The table lists the work function, mean nearest-neighbour distance and surface energy of 12 films with (010) faces, all calculated with PBEsol in the unnamed code.

\begin{tabular}{lrrrrr}
\hline
crystal & crystal structure & film & work function (eV) & mean nearest-neighbour distance (Å) & surface energy (J/m²) \\
\hline
AuSn4(010) & Ccce & 11.8 Å & 4.069 & 2.8324 & 0.450 \\
ZrTa(010) & Cmmm & 14.3 Å & 4.084 & 2.8544 & 1.772 \\
AlInBi2(010) & Amm2 & 6.0 Å & 4.344 & 2.8901 & 0.304 \\
TaNb(010) & Cmmm & 18.5 Å & 4.713 & 2.7954 & 2.446 \\
CoNiSiGe(010) & Pmn2\_1 & 10.5 Å & 4.743 & 2.2898 & 2.386 \\
PdSe2(010) & Pa-3 & 12.0 Å & 4.830 & 2.4601 & 0.363 \\
Cd5HgO6(010) & C2/m & 15.0 Å & 4.846 & 2.2914 & 1.354 \\
NiCu2(010) & Immm & 14.1 Å & 4.904 & 2.4624 & 2.191 \\
FeCo(010) & Imma & 5.9 Å & 4.936 & 2.3847 & 2.713 \\
Fe5CoNi2(010) & Cmm2 & 5.8 Å & 4.950 & 2.3954 & 2.682 \\
RhIr3(010) & C2/m & 8.1 Å & 4.971 & 2.5880 & 3.250 \\
Fe5Ni(010) & Cmmm & 7.8 Å & 4.975 & 2.4017 & 2.749 \\
\hline
\end{tabular}

The largest work function belongs to Fe5Ni(010), at 4.975 eV, and the smallest work function to AuSn4(010), at 4.069 eV. Crystals with a larger work function tend to have a higher surface energy as well, though not in every case. Take PdSe2(010) and ZrTa(010): the work function is larger for PdSe2(010) (4.830 eV against 4.084 eV), but the surface energy is lower (0.363 J/m² against 1.772 J/m²). Averaged over the 3 crystals that contain iron, the work function is 4.954 eV, against 4.612 eV for the rest.